**Table of defect formation energy, outward shift of the neighbours and maximum shift of a host atom for point defects in crystals that contain tellurium**

For 12 point defects in crystals that contain tellurium, the defect formation energy, outward shift of the neighbours and maximum shift of a host atom were calculated with LDA, using SIESTA. The results are given in the table below.

```
crystal      crystal structure                                                                 defect  defect formation energy (eV)  mean outward shift of neighbours (Å)  max. shift of a host atom (Å)
Zn5CdTe3S3                P3m1                             Zn vacancy (site 5 of 5), cell of 35 atoms                         2.384                                  0.14                            0.9
Sn2TeSeS2                 P3m1                    Sn vacancy (next to 3 S and 3 Te), cell of 23 atoms                         2.426                                 -0.19                            0.8
GaTlGe2Te2                 R3m                                           Ga vacancy, cell of 23 atoms                         1.934                                 -0.48                            0.7
ZrTiTe2Se2                P2/m  Zr vacancy, −0.8% biaxial strain in the (001) plane, cell of 23 atoms                         4.820                                 -0.06                            0.3
Mo4TeSeS6                   Cm                       S-on-Mo antisite (site 4 of 4), cell of 24 atoms                         4.642                                  0.09                            0.3
AsPTe3                       –                      Te vacancy (next to 3 P), sheet, cell of 29 atoms                         1.802                                 -0.04                            0.3
MoTeSe                   P-6m2                     Te-on-Mo antisite (next to 6 Se), cell of 24 atoms                         4.557                                  0.16                            0.2
SnBiSbTe4                  R3m                            Te vacancy (next to 3 Sb), cell of 27 atoms                         1.831                                 -0.14                            0.2
MgZnCdTe3                 P3m1                                    Zn-on-Mg antisite, cell of 24 atoms                         1.250                                 -0.10                            0.1
ZrTeSe                    P3m1                                           Zr vacancy, cell of 26 atoms                         5.149                                 -0.07                            0.1
MoTe2                 P6_3/mmc                                           Mo vacancy, cell of 23 atoms                         3.042                                 -0.08                            0.1
Mg3Cd3Te2S4                 Pm                      Cd-on-Mg antisite (site 1 of 3), cell of 48 atoms                         1.516                                  0.04                            0.1
```

In this set of crystals, the outward shift of the neighbours does not follow the defect formation energy in any recognizable way. Averaged over the 3 crystals that contain molybdenum, the outward shift of the neighbours is 0.06 Å. For the remaining crystals the mean is -0.10 Å. The defects are neutral, and their energies refer to atoms exchanged with the pure elements.